This file covers 10 crystals of three elements. Their band gaps are results of calculations with vdW-DF-C09 in SIESTA, not measured values. The crystal structures were relaxed beforehand with PBE. The mean atomic mass is not a calculated result. It follows directly from the chemical formula.

```
crystal	band gap (eV)	mean atomic mass (u)
Fe5Co4Pd (P4/mmm)	0.00	62.14
SiGe2Sn (C2/m)	0.00	73.01
TaWB4 (P-6m2)	0.00	68.00
TaNbC2 (P-6m2)	0.00	74.47
AlWN2 (P3m1)	0.00	59.71
Si2GeC3 (P3m1)	1.85	27.47
ZrSi2N4 (Pm)	2.04	29.06
Rb2PtF6 (P-3m1)	2.48	53.33
AlGaO3 (C2/m)	2.87	28.94
LaY3Cl12 (P-6)	3.78	51.94
```

In general, a larger band gap is accompanied by a lower mean atomic mass, with some exceptions. The tendency does not hold for LaY3Cl12 and Si2GeC3. Although the band gap of LaY3Cl12 is larger (3.78 eV compared with 1.85 eV), its mean atomic mass, 51.94 u, is higher than that of Si2GeC3, 27.47 u.